Minimum optical phonon frequency, elastic constant C33 and transverse speed of sound of crystals that contain antimony: calculated values

This table contains 11 crystals that contain antimony. For each, the minimum optical phonon frequency, elastic constant C33 and transverse speed of sound were calculated with LDA in CP2K 2026.2.

| crystal | structure | min. optical phonon at Γ (cm⁻¹) | C33 (GPa) | transverse speed of sound (km/s) |
|---|---|---|---|---|
| SbAsTe2Se | R3m | 52.8 | 46 | 2.043 |
| BSbO4 | I-4 | 184.3 | 53 | 2.208 |
| AlGaIn2Sb4 | P-4m2 | 38.6 | 76 | 2.221 |
| In2SbP | P-4m2 | 48.0 | 81 | 2.206 |
| ZnGeSb2 | I-42d | 51.7 | 84 | 2.310 |
| In4SbAsP2 | P-42m | 48.7 | 85 | 2.261 |
| Ga2SbAs | P-4m2 | 55.8 | 99 | 2.610 |
| Al3BiSbAs | P3m1 | 39.9 | 114 | 2.534 |
| Al4Sb3As | R3m | 28.9 | 119 | 2.834 |
| ZrTiCo2Sb2 | P-4m2 | 109.4 | 304 | 3.202 |
| ScSbO4 | I4_1/amd | 52.8 | 337 | 2.845 |

In this set, the minimum optical phonon frequency does not follow the transverse speed of sound in any clear way. The minimum optical phonon frequency is highest for BSbO4, at 184.3 cm⁻¹, and lowest for Al4Sb3As, at 28.9 cm⁻¹. The transverse speed of sound of BSbO4, 2.208 km/s, is close to that of In2SbP, 2.206 km/s. Their minimum optical phonon frequencies differ clearly: 184.3 cm⁻¹ against 48.0 cm⁻¹.